The table below lists elastic constant C12, elastic constant C44 and Young's modulus for 9 crystals that contain zirconium. All values were calculated with AM05 in SIESTA 5.4.2.

| crystal | C12 (GPa) | C44 (GPa) | Young's modulus (GPa) |
|---|---|---|---|
| ZrSF2 (P4/mmm) | 9 | 21 | 104.43 |
| MgZr2As3Cl (P4/mmm) | 90 | 27 | 116.10 |
| MgZr2N3Cl (P4/mmm) | 85 | 25 | 189.87 |
| ZrO2 (P4_2/nmc) | 220 | 37 | 211.59 |
| Ba2ZrSnO6 (P4/mmm) | 73 | 89 | 235.68 |
| Ba2ZrHfO6 (P4/mmm) | 79 | 92 | 253.54 |
| Zr2BC (R-3m) | 124 | 154 | 295.12 |
| ZrN (rock salt) | 110 | 126 | 408.11 |
| ZrC (rock salt) | 103 | 157 | 417.45 |

- The Young's modulus and the elastic constant C44 broadly rise together: where the Young's modulus is higher, the elastic constant C44 is mostly higher.
- Compare MgZr2N3Cl and MgZr2As3Cl: the Young's modulus is higher for MgZr2N3Cl (189.87 GPa against 116.10 GPa), while the elastic constant C44 of MgZr2N3Cl is lower (25 GPa against 27 GPa).
- The Young's modulus ranges from 104.43 GPa for ZrSF2 to 417.45 GPa for ZrC.